Computed values for crystals of space group Fm-3m that contain oxygen: lattice parameter a, transverse speed of sound, Young's modulus and elastic constant C44

This table lists the lattice parameter a, transverse speed of sound, Young's modulus and elastic constant C44 of 7 crystals of space group Fm-3m that contain oxygen. All values were calculated with SevenNet-0 in SevenNet.

```
crystal	a (Å)	transverse speed of sound (km/s)	Young's modulus (GPa)	C44 (GPa)
Ba2ZrTaO6	8.391	3.2	188.75	60
Ba2HfTaO6	8.342	3.0	190.29	62
Ba2TiTaO6	8.187	3.3	203.78	84
SrTi2SnO6	7.893	4.1	226.45	89
In6IrSi2O8	10.210	1.8	60.72	20
Ba2NaRuO6	8.360	2.5	91.51	35
NaLaTi2O6	7.804	4.3	237.33	85
```

For In6IrSi2O8 the lattice parameter a is 10.210 Å. No crystal in the table goes above that. For NaLaTi2O6 it is 7.804 Å, and none goes below. A rough rule holds in this set. A higher Young's modulus tends to come with a smaller lattice parameter a. Treat it as a tendency only.

The trend does not hold for every pair. Compare Ba2ZrTaO6 with Ba2NaRuO6. The Young's modulus of Ba2ZrTaO6 is 188.75 GPa, that of Ba2NaRuO6 is 91.51 GPa. But the lattice parameter a of Ba2ZrTaO6 is larger, at 8.391 Å against 8.360 Å. Split the table in two. The 3 crystals that contain titanium have a mean lattice parameter a of 7.961 Å. The others have a mean of 8.826 Å.